The table below lists the mean nearest-neighbour distance and formation energy of 9 crystals that contain boron, calculated with r2SCAN+rVV10 in the unnamed code. The mean atomic mass follows from the formula, so it is not a calculated result.

| crystal | structure | mean nearest-neighbour distance (Å) | formation energy (eV/atom) | mean atomic mass (u) |
|---|---|---|---|---|
| GaB2SbAs2 | P3m1 | 2.145 | 0.0526 | 60 |
| LiAuB2C2 | P-3m1 | 1.880 | −0.0042 | 42 |
| AlBPN | Amm2 | 1.765 | −0.2141 | 21 |
| Ga3B5P2N6 | P3m1 | 1.730 | 0.0874 | 26 |
| In2B4AsN5 | Cm | 1.615 | −0.4875 | 35 |
| B2PN | Amm2 | 1.579 | −0.2750 | 17 |
| Ga2B4AsN5 | Cm | 1.565 | −0.6609 | 27 |
| Al2B4AsN5 | Cm | 1.556 | −0.8372 | 20 |
| AlB3N4 | Imm2 | 1.496 | −0.9787 | 14 |

Crystals with a larger mean nearest-neighbour distance mostly also have a higher formation energy. LiAuB2C2 goes against this trend. Its mean nearest-neighbour distance is larger than that of Ga3B5P2N6, 1.880 Å against 1.730 Å. Yet its formation energy is lower, −0.0042 eV/atom against 0.0874 eV/atom. The 3 crystals that contain aluminium have a mean formation energy of −0.6767 eV/atom, and the others one of −0.2146 eV/atom.